The table below lists the density of states near the Fermi level and density of 9 crystals of space group P4/mmm that contain oxygen, which I calculated with PBE in VASP 6.6.1. The column with the mean atomic mass is determined by the formula of each crystal rather than by the calculations.

| crystal | mean atomic mass (u) | DOS within 0.2 eV of the Fermi level (states/eV per atom) | density (g/cm³) |
|---|---|---|---|
| ZrHfCO | 74.4 | 0.4 | 10.017 |
| Ba2HfTaO6 | 73.0 | 0.2 | 8.442 |
| NbFePb2O6 | 65.9 | 0.3 | 8.391 |
| NbSn2BiO6 | 63.5 | 0.2 | 6.855 |
| Ba2ZrRuO6 | 56.3 | 0.3 | 6.550 |
| BaMgCd2O4 | 56.3 | 0.1 | 5.849 |
| BaCaFe2O6 | 38.5 | 0.2 | 5.478 |
| InAgO2 | 63.7 | 0.2 | 4.376 |
| CaCoCO2 | 28.6 | 0.6 | 4.269 |

ZrHfCO has the highest density in the table, at 10.017 g/cm³, while the lowest density, 4.269 g/cm³, belongs to CaCoCO2. Looking at the mean atomic masses and densities together, a higher mean atomic mass is mostly accompanied by a higher density. For InAgO2 and Ba2ZrRuO6, the trend is reversed: InAgO2 has the higher mean atomic mass of the two (63.7 u and 56.3 u), but the density of InAgO2 (4.376 g/cm³) is lower than that of Ba2ZrRuO6 (6.550 g/cm³). Density is the mean atomic mass divided by the volume per atom. The volume per atom is 24.2 Å³ for InAgO2 and 14.3 Å³ for Ba2ZrRuO6, so InAgO2 ends up less dense even though its atoms are heavier. For NbSn2BiO6 and InAgO2 I obtain nearly equal mean atomic masses (63.5 u and 63.7 u) but distinctly different densities, namely 6.855 g/cm³ and 4.376 g/cm³.